Using PBE in VASP, we calculated the formation energy, band gap and effective electron mass of 12 crystals that contain aluminium, and the results are collected in the table below.

| crystal | structure | formation energy (eV/atom) | band gap (eV) | electron mass (mₑ) |
|---|---|---|---|---|
| YAl6InO12 | P1 | -2.8234 | 3.428 | 0.367 |
| Rb2Al2Bi2O7 | P-3m1 | -2.0475 | 3.174 | 0.754 |
| Al2CdGeO6 | R3 | -2.1242 | 2.507 | 0.283 |
| AlCuC2O6 | R-3 | -1.5613 | 1.495 | 1.389 |
| Al2Au2TeSe3 | C2 | -0.4413 | 0.922 | 0.140 |
| Al2CuAgSe4 | Pc | -0.6153 | 0.835 | 0.115 |
| AlGa2TlP4 | Pm | -0.2768 | 0.699 | 0.095 |
| Al2InB3N6 | P3m1 | -0.5196 | 0.688 | 0.817 |
| AlGa2In2N5 | C222_1 | -0.3723 | 0.675 | 0.104 |
| AlGa2In2As2P3 | Cm | -0.3398 | 0.657 | 0.058 |
| Al5Sb3As2 | R3m | -0.2585 | 0.471 | 0.090 |
| Al4Ga2Sb3As2P | Pm | -0.2775 | 0.441 | 0.069 |

- YAl6InO12 has the largest band gap in the table, 3.428 eV, and Al4Ga2Sb3As2P the smallest band gap, 0.441 eV.
- Where the band gap is larger, the formation energy is usually lower.
- The comparison of AlGa2TlP4 with AlGa2In2N5 goes against the trend. With 0.699 eV to 0.675 eV, AlGa2TlP4 has the larger band gap, but with -0.2768 eV/atom to -0.3723 eV/atom, its formation energy is the higher of the two.
- The 4 crystals that contain oxygen have a mean band gap of 2.651 eV, against 0.673 eV for the rest.

These results do not reveal whether each crystal can be produced in practice. A few of them exist only on paper.